### Table of work function, surface energy and mean nearest-neighbour distance, films with (0001) faces

Calculations with PBEsol in Quantum ESPRESSO 7.5 gave the work function, surface energy and mean nearest-neighbour distance shown here. The set covers 10 films with (0001) faces.

```
crystal         crystal structure    film  work function (eV)  surface energy (J/m²)  mean nearest-neighbour distance (Å)
Zr3CN(0001)                   R-3  10.5 Å                 4.6                  2.983                                 2.19
VSi2(0001)                 P6_222   8.4 Å                 4.2                  2.415                                 2.46
Al2Ni9Ge(0001)              P-3m1  18.3 Å                 5.0                  2.283                                 2.46
TiNi3(0001)              P6_3/mmc   6.2 Å                 5.1                  2.498                                 2.47
MoSi2(0001)                P6_222  11.0 Å                 4.3                  2.294                                 2.49
WSi2(0001)                 P6_222   6.6 Å                 4.4                  2.273                                 2.52
Cu9Au2Pt(0001)              P-3m1  12.8 Å                 5.1                  1.462                                 2.57
ScZn3(0001)              P6_3/mmc   8.6 Å                 4.0                  1.252                                 2.68
Te(0001)                   P3_121  10.0 Å                 4.4                  0.497                                 2.81
Ge(0001)                      hcp  12.5 Å                 4.2                  0.607                                 2.90
```

A higher surface energy usually goes with a smaller mean nearest-neighbour distance in this table. TiNi3(0001) goes against this. Its surface energy is higher than that of Al2Ni9Ge(0001) (2.498 J/m² against 2.283 J/m²). Yet its mean nearest-neighbour distance is larger (2.47 Å against 2.46 Å). Top of the range in mean nearest-neighbour distance: Ge(0001), 2.90 Å. Bottom: Zr3CN(0001), 2.19 Å.